**Table of films with (100) faces with density of states near the Fermi level and surface energy**

Here are 8 films with (100) faces with their density of states near the Fermi level and surface energy. These values come from LDA calculations run in VASP 6.6.1.

```json
[
  {"crystal": "NbAs2(100)", "crystal structure": "C2/m", "film": "16.2 Å", "DOS within 0.2 eV of the Fermi level (states/eV per atom)": 0.4, "surface energy (J/m²)": 1.768},
  {"crystal": "Ni2SiGe(100)", "crystal structure": "P2_1", "film": "4.5 Å", "DOS within 0.2 eV of the Fermi level (states/eV per atom)": 0.4, "surface energy (J/m²)": 0.952},
  {"crystal": "YVAs4(100)", "crystal structure": "Pmn2_1", "film": "5.3 Å", "DOS within 0.2 eV of the Fermi level (states/eV per atom)": 0.6, "surface energy (J/m²)": 1.088},
  {"crystal": "CoHgPd2O4(100)", "crystal structure": "C2/m", "film": "17.7 Å", "DOS within 0.2 eV of the Fermi level (states/eV per atom)": 0.7, "surface energy (J/m²)": 2.075},
  {"crystal": "PtIrGe2(100)", "crystal structure": "Pmn2_1", "film": "3.6 Å", "DOS within 0.2 eV of the Fermi level (states/eV per atom)": 0.7, "surface energy (J/m²)": 1.347},
  {"crystal": "TiSi(100)", "crystal structure": "Cmmm", "film": "7.2 Å", "DOS within 0.2 eV of the Fermi level (states/eV per atom)": 0.7, "surface energy (J/m²)": 1.844},
  {"crystal": "ZrTiN(100)", "crystal structure": "Pmn2_1", "film": "6.3 Å", "DOS within 0.2 eV of the Fermi level (states/eV per atom)": 1.0, "surface energy (J/m²)": 2.675},
  {"crystal": "Ir5Ru(100)", "crystal structure": "C2/m", "film": "4.4 Å", "DOS within 0.2 eV of the Fermi level (states/eV per atom)": 1.3, "surface energy (J/m²)": 2.855}
]
```

Looking down the columns, crystals with a higher density of states near the Fermi level usually also show a higher surface energy. YVAs4(100) and NbAs2(100) go against the trend. The density of states near the Fermi level is higher for YVAs4(100) (0.6 states/eV per atom versus 0.4 states/eV per atom), but the surface energy of YVAs4(100) (1.088 J/m²) is lower than that of NbAs2(100) (1.768 J/m²).